We calculated the substitution energy and maximum gap near the Fermi level of 13 phosphorus-doped crystals with PBE, using GPAW. The values are collected below.

```
crystal   crystal structure                                                              defect  substitution energy (eV)  max. gap near the Fermi level (eV)
RbNaH2O2                 Pm    P-doped, +1% biaxial strain in the (001) plane, cell of 36 atoms                       4.2                                 1.6
CaS                    R-3m  P-doped, +1.2% biaxial strain in the (111) plane, cell of 32 atoms                       3.4                                 1.7
Li2S                   Immm  P-doped, +3.6% biaxial strain in the (110) plane, cell of 24 atoms                       3.3                                 2.2
Na2Te                  Pnma                                           P-doped, cell of 24 atoms                       2.7                                 1.2
Si5SnC6                  Cm                                           P-doped, cell of 24 atoms                       2.5                                 1.7
Zn4SeS3                Amm2                                           P-doped, cell of 32 atoms                       2.0                                 1.5
SiC                   I-4m2    P-doped, +1% biaxial strain in the (001) plane, cell of 32 atoms                       1.9                                 0.8
Zn3SeS2                  Cm                                           P-doped, cell of 36 atoms                       1.9                                 1.5
NaS2                  I-42d                                           P-doped, cell of 24 atoms                       1.6                                 0.8
CdHgS2                 P3m1                                           P-doped, cell of 36 atoms                       1.6                                 0.2
SiGe            zinc blende                                           P-doped, cell of 32 atoms                       0.5                                 0.5
Si3Ge2                 R-3m                                           P-doped, cell of 30 atoms                       0.4                                 0.5
Si4Ge                    Cm                                           P-doped, cell of 30 atoms                       0.3                                 0.6
```

- At the two ends of the substitution energy range are P-doped RbNaH2O2, with 4.2 eV, and P-doped Si4Ge, with 0.3 eV.
- There is a general tendency for the maximum gap near the Fermi level to be larger in crystals where the substitution energy is higher.
- Compare P-doped CdHgS2 and P-doped Si4Ge: the substitution energy of P-doped CdHgS2 is higher (1.6 eV against 0.3 eV), while its maximum gap near the Fermi level of 0.2 eV is smaller than the 0.6 eV of P-doped Si4Ge.